This table covers 14 crystals of two elements. Their elastic constant C33 and transverse speed of sound were calculated in MACE 0.3.16 at the MACE-MPA-0 level.

\begin{tabular}{lrrr}
\hline
crystal & structure & C33 (GPa) & transverse speed of sound (km/s) \\
\hline
InSn3 & I-42d & 71.59 & 1.073 \\
GeTe & R3m & 32.19 & 1.602 \\
Ba5Si3 & I4/mcm & 35.16 & 1.687 \\
AlPd8 & I4/mmm & 174.35 & 2.071 \\
LiAl7 & P-6m2 & 103.20 & 2.576 \\
Pd4Mo & I4/m & 258.09 & 2.637 \\
NbMo & R-3m & 344.30 & 2.790 \\
Ni2Pd & I4/mmm & 238.97 & 2.864 \\
FeGe2 & P4/mmm & 289.20 & 2.878 \\
FeNi & P4/mmm & 307.97 & 3.225 \\
Co3Rh & R-3m & 387.81 & 3.377 \\
CrC & WC type & 588.58 & 4.394 \\
WSi2 & I4/mmm & 671.40 & 4.531 \\
SiO2 & rutile & 682.52 & 7.029 \\
\hline
\end{tabular}

The highest transverse speed of sound in the table belongs to SiO2 (7.029 km/s), the lowest to InSn3 (1.073 km/s). Crystals with a higher transverse speed of sound tend to have a higher elastic constant C33 as well. FeGe2 runs against this trend: its transverse speed of sound is higher than that of NbMo (2.878 km/s against 2.790 km/s), yet its elastic constant C33, at 289.20 GPa, is lower than the 344.30 GPa of NbMo. For the 3 crystals that contain silicon, the mean transverse speed of sound is 4.416 km/s, compared with 2.681 km/s for all other entries.